## Crystals of space group I4/mmm that contain nitrogen: calculated density, minimum optical phonon frequency and lattice parameter a

For 12 crystals of space group I4/mmm that contain nitrogen I calculated the density, minimum optical phonon frequency and lattice parameter a with SevenNet-0, using SevenNet. The results are in the table.

```
crystal    density (g/cm³)  min. optical phonon at Γ (cm⁻¹)   a (Å)
Hf2Si3N5               8.5                          −431.56  2.8816
ZrV2N3                 6.5                            69.35  3.0823
HfTi2N3                8.4                           106.19  3.0928
Hf2Ru3N5              11.3                          −295.51  3.1291
Sc4AlN5                4.2                          −151.22  3.1468
Sc2InN3                5.7                           139.36  3.2280
Sc3In2N5               6.0                            90.38  3.2399
Zr4CrC2N3              6.7                          −235.54  3.2547
Sr2TiN2F2              4.6                          −319.07  4.0142
Mo4N3                  8.9                          −142.47  4.3345
Nb4CN2                 7.8                            49.27  4.4444
Hf4CN2                13.1                            92.20  4.5631
```

The minimum optical phonon frequency did not follow the lattice parameter a in any clear way here. The minimum optical phonon frequency ranged from −431.56 cm⁻¹ for Hf2Si3N5 up to 139.36 cm⁻¹ for Sc2InN3. ZrV2N3 and Hf2Ru3N5 had nearly the same lattice parameter a (3.0823 Å and 3.1291 Å) but clearly different minimum optical phonon frequency: 69.35 cm⁻¹ against −295.51 cm⁻¹.

Where the phonon table showed a negative frequency, this was the usual way of writing an imaginary frequency, and it showed that the structure was not stable in this form.